The ionisation energy, band gap and electron affinity of films with (11-20) faces that contain oxygen

Below are calculated values for 11 films with (11-20) faces that contain oxygen. The table gives the ionisation energy, band gap and electron affinity, computed with HSE06@PBE in GPAW. The structures used here were relaxed with PBEsol before these calculations were made.

\begin{tabular}{lrrrrr}
\hline
crystal & crystal structure & film & ionisation energy (eV) & band gap (eV) & electron affinity (eV) \\
\hline
LiGaO2(11-20) & R-3m & 5.8 Å & 7.31 & 4.18 & 3.14 \\
La2SeO2(11-20) & P-3m1 & 4.0 Å & 5.08 & 3.53 & 1.54 \\
AlAgO2(11-20) & R-3m & 7.2 Å & 6.12 & 2.77 & 3.35 \\
CaHfO2F2(11-20) & R3m & 7.4 Å & 6.90 & 5.77 & 1.13 \\
MgCd2O3(11-20) & P3m1 & 5.1 Å & 6.75 & 2.54 & 4.20 \\
ZnGeO3(11-20) & R-3 & 5.0 Å & 8.46 & 3.76 & 4.70 \\
MgGeO3(11-20) & R-3 & 9.9 Å & 8.29 & 4.36 & 3.93 \\
MgZnO2(11-20) & P3m1 & 9.8 Å & 7.24 & 3.86 & 3.38 \\
GaBiO3(11-20) & R3c & 11.0 Å & 7.33 & 3.58 & 3.75 \\
LiNbO2(11-20) & P6\_3/mmc & 7.2 Å & 3.07 & 0.82 & 2.25 \\
LaYO3(11-20) & P-3m1 & 5.7 Å & 5.02 & 3.82 & 1.21 \\
\hline
\end{tabular}

Of all crystals in the table, ZnGeO3(11-20) has the largest electron affinity and CaHfO2F2(11-20) the smallest. The electron affinity and the ionisation energy tend to rise together. A larger electron affinity usually comes with a higher ionisation energy. An exception to the trend: MgCd2O3(11-20) has a larger electron affinity than LiGaO2(11-20) (4.20 eV against 3.14 eV), but a lower ionisation energy (6.75 eV against 7.31 eV). Likewise, LiNbO2(11-20) and CaHfO2F2(11-20) run against the tendency. For LiNbO2(11-20), the electron affinity is 2.25 eV and the ionisation energy is 3.07 eV. For CaHfO2F2(11-20), the values are 1.13 eV and 6.90 eV. So LiNbO2(11-20) has the larger electron affinity but the lower ionisation energy. The 3 crystals that contain magnesium have a mean electron affinity of 3.84 eV. The others have a mean of 2.63 eV.